## Young's modulus and formation energy for a set of crystals of space group P2/m

The table below lists the Young's modulus and formation energy of 14 crystals of space group P2/m. All values were calculated with MACE-MPA-0+D3(BJ) in MACE 0.3.16.

<table>
<tr><th>crystal</th><th>Young's modulus (GPa)</th><th>formation energy (eV/atom)</th></tr>
<tr><td>AlGa3InN5</td><td>296</td><td>-0.32</td></tr>
<tr><td>HfPtSe4</td><td>46</td><td>-0.78</td></tr>
<tr><td>MgZnCl4</td><td>29</td><td>-1.68</td></tr>
<tr><td>AgSbH4O4</td><td>39</td><td>-0.98</td></tr>
<tr><td>ZrSi2GeO8</td><td>364</td><td>-2.70</td></tr>
<tr><td>LiInI2Br2</td><td>21</td><td>-1.22</td></tr>
<tr><td>GeSn3Se8</td><td>39</td><td>-0.35</td></tr>
<tr><td>Sc2AlInN4</td><td>342</td><td>-1.29</td></tr>
<tr><td>CdPbI4</td><td>19</td><td>-0.92</td></tr>
<tr><td>TlCu7O4</td><td>32</td><td>-0.41</td></tr>
<tr><td>MgZnH4O4</td><td>75</td><td>-1.63</td></tr>
<tr><td>PtSnS4</td><td>72</td><td>-0.50</td></tr>
<tr><td>InAgI2Br2</td><td>22</td><td>-0.81</td></tr>
<tr><td>MgZnI4</td><td>27</td><td>-1.10</td></tr>
</table>

The formation energy ranges from -2.70 eV/atom for ZrSi2GeO8 to -0.32 eV/atom for AlGa3InN5. There is no discernible relation between the formation energy and the Young's modulus in these data. The calculations leave open whether all of these crystals can be made. Some exist only on paper.